# Table of volume per atom and density for crystals that contain gallium

8 crystals that contain gallium. Columns: volume per atom and density. Values calculated with optB88-vdW, run in Quantum ESPRESSO. Mean atomic mass is not a calculated result. It follows from the formula.

| crystal | mean atomic mass (u) | volume per atom (Å³) | density (g/cm³) |
|---|---|---|---|
| ScGaSb2 (P3m1) | 89.5 | 32.92 | 4.52 |
| GaInSb2 (P3m1) | 107.0 | 32.88 | 5.41 |
| NbGaBr6 (R-3) | 80.3 | 30.87 | 4.32 |
| LiGaTe2 (R3m) | 83.0 | 30.08 | 4.58 |
| GaAlSb2 (P3m1) | 85.1 | 29.79 | 4.74 |
| NbGaCl6 (R-3) | 46.9 | 26.65 | 2.92 |
| AlGaC (half-Heusler) | 36.2 | 14.16 | 4.25 |
| Li2GaPd (F-43m) | 47.5 | 14.05 | 5.61 |

In most rows a higher mean atomic mass goes with a larger volume per atom. GaAlSb2 and NbGaBr6 go against the trend. Mean atomic mass: 85.1 u and 80.3 u. Volume per atom: 29.79 Å³ and 30.87 Å³, so the volume per atom of GaAlSb2 is smaller. The largest volume per atom belongs to ScGaSb2 (32.92 Å³) and the smallest to Li2GaPd (14.05 Å³).